The chgnet package was used to calculate surface energy and mean nearest-neighbour distance at the CHGNet 0.3.0 level for 19 films with (11-20) faces, and the table reports the values obtained.

| crystal | crystal structure | film | surface energy (J/m²) | mean nearest-neighbour distance (Å) |
|---|---|---|---|---|
| CuCl(11-20) | wurtzite | 7.7 Å | -0.052 | 2.2121 |
| Cd2Hg2SeS3(11-20) | P3m1 | 4.3 Å | 0.100 | 2.4945 |
| MgCdTe2(11-20) | R3m | 9.3 Å | 0.139 | 2.7529 |
| GaInSbAs(11-20) | P3m1 | 6.6 Å | 0.179 | 2.5473 |
| GaInP2(11-20) | R3m | 8.0 Å | 0.246 | 2.3868 |
| ZnS(11-20) | wurtzite | 3.8 Å | 0.329 | 2.2671 |
| GaAlP2(11-20) | P3m1 | 5.8 Å | 0.492 | 2.3418 |
| Y2ZnNiO6(11-20) | R-3 | 5.4 Å | 0.644 | 1.9706 |
| GaCuO2(11-20) | R-3m | 4.5 Å | 0.647 | 1.8643 |
| Si3C(11-20) | P3m1 | 11.8 Å | 0.655 | 1.9978 |
| CuScO2(11-20) | P6_3/mmc | 6.4 Å | 0.712 | 1.8726 |
| Al3Cu2(11-20) | P-3m1 | 4.1 Å | 0.763 | 2.5266 |
| AgRu(11-20) | R-3m | 8.1 Å | 0.938 | 2.5872 |
| MgSnO3(11-20) | R-3 | 5.3 Å | 0.973 | 2.0214 |
| MoP(11-20) | WC type | 11.2 Å | 1.146 | 2.4415 |
| FeCoPt(11-20) | P3m1 | 5.3 Å | 1.296 | 2.4295 |
| CoPt(11-20) | R-3m | 8.0 Å | 1.308 | 2.5235 |
| FeCu(11-20) | R-3m | 6.2 Å | 1.477 | 2.4723 |
| AlCo(11-20) | WC type | 6.8 Å | 1.688 | 2.3775 |

Of all entries, MgCdTe2(11-20) has the largest mean nearest-neighbour distance, 2.7529 Å, and GaCuO2(11-20) the smallest, 1.8643 Å. The values of surface energy and mean nearest-neighbour distance in the table are not related in a clear way.